## Comparing net spin moment per atom and band gap on the k-point mesh in crystals that contain sodium

The table below collects the net spin moment per atom and band gap on the k-point mesh for 16 crystals that contain sodium, computed with r2SCAN in VASP 6.6.1. One thing to keep in mind is that the structures were relaxed beforehand with a different method, PBE+U. A gap below 0.1 eV counts as zero. The mean atomic mass column isn't a calculated result, since it simply follows from the formula.

\begin{tabular}{lrrrr}
\hline
crystal & structure & net moment per atom (μB) & gap on the k-point mesh (eV) & mean atomic mass (u) \\
\hline
Na2AlFeF7 & Imma & 0.00 & 1.24 & 23.8 \\
Na3YV2O8 & P-3m1 & 0.00 & 3.54 & 27.7 \\
Na2Zn2Ni4O7 & P4\_2nm & 0.00 & 1.07 & 34.9 \\
Na2Mn2Ge2O7 & P-31m & 0.00 & 1.08 & 31.8 \\
KNa2NiO3 & Cmcm & 0.00 & 1.21 & 27.4 \\
NaVO3 & C2/c & 0.00 & 3.34 & 24.4 \\
NaLiFe2F7 & Imma & 0.05 & 0.00 & 25.0 \\
KNaFe2F7 & Imm2 & 0.06 & 0.00 & 27.9 \\
NaNi2AgF7 & C2/c & 0.09 & 0.12 & 34.7 \\
Na3VGe2O7 & P6\_3/mmc & 0.15 & 0.00 & 29.0 \\
Na2CrGeO5 & P2\_12\_12 & 0.22 & 0.52 & 27.8 \\
Na4Ti3NiO8 & R-3m & 0.25 & 0.00 & 26.4 \\
Na2Li2MnO4 & Cmcm & 0.33 & 0.49 & 19.9 \\
Na4MnAuO5 & Cmcm & 0.36 & 0.38 & 38.5 \\
KNa2MnO3 & Pnma & 0.57 & 0.49 & 26.9 \\
Na5Mn4FeO10 & R-3m & 1.05 & 0.00 & 27.5 \\
\hline
\end{tabular}

On the whole, net spin moment per atom and band gap on the k-point mesh pull in opposite directions, in the sense that crystals whose net spin moment per atom is larger mostly have a smaller band gap on the k-point mesh. Take Na2Li2MnO4 and NaLiFe2F7, though. The net spin moment per atom of Na2Li2MnO4 is larger, 0.33 μB to 0.05 μB, but its band gap on the k-point mesh, at 0.49 eV, is larger than the 0.00 eV of NaLiFe2F7. If we take just the 5 crystals that contain manganese, their net spin moment per atom averages 0.46 μB, against 0.07 μB for the other crystals.